Point defects in crystals that contain oxygen: change in volume per atom, substitution energy and gap between filled and empty levels

The following 11 point defects in crystals that contain oxygen were calculated with PBEsol, using the unnamed code. For each crystal the table shows the change in volume per atom, substitution energy and gap between filled and empty levels.

```
crystal    crystal structure                                                            defect  change in volume (%)  substitution energy (eV)  gap between filled and empty levels (eV)
BaSrTi2O6                R3m                                        Ni-doped, cell of 40 atoms                 -1.82                     8.375                                      0.29
ThO2                  I4/mmm  F-doped, −2% biaxial strain in the (001) plane, cell of 24 atoms                  0.46                     1.634                                      0.00
HfTi3O8                   Cm                                        Bi-doped, cell of 36 atoms                  3.96                     7.184                                      0.09
ZrO2                P4_2/nmc                                        Nb-doped, cell of 24 atoms                 -0.83                     3.343                                      0.00
Sc2Ge2O7                C2/m                                        Si-doped, cell of 33 atoms                 -1.69                    -3.493                                      4.43
Sr2CrClO4               Pbcm                                        Br-doped, cell of 32 atoms                  0.05                     0.395                                      0.00
MgSiO3                  C2/c                                        Sb-doped, cell of 60 atoms                  2.57                     6.539                                      0.44
ScAlIn2O6                 R3                                         Y-doped, cell of 40 atoms                  3.65                    -0.935                                      2.60
MgHfIn2O6              P-3m1                                        Bi-doped, cell of 40 atoms                  2.80                     2.610                                      0.00
ZnGa2O4               spinel                                        Ge-doped, cell of 28 atoms                  2.97                     2.289                                      0.59
ZnSe2O5                 Pbcn                                         N-doped, cell of 32 atoms                  0.16                     4.036                                      0.04
```

Knowing the substitution energy of a crystal in this table tells you little about its gap between filled and empty levels.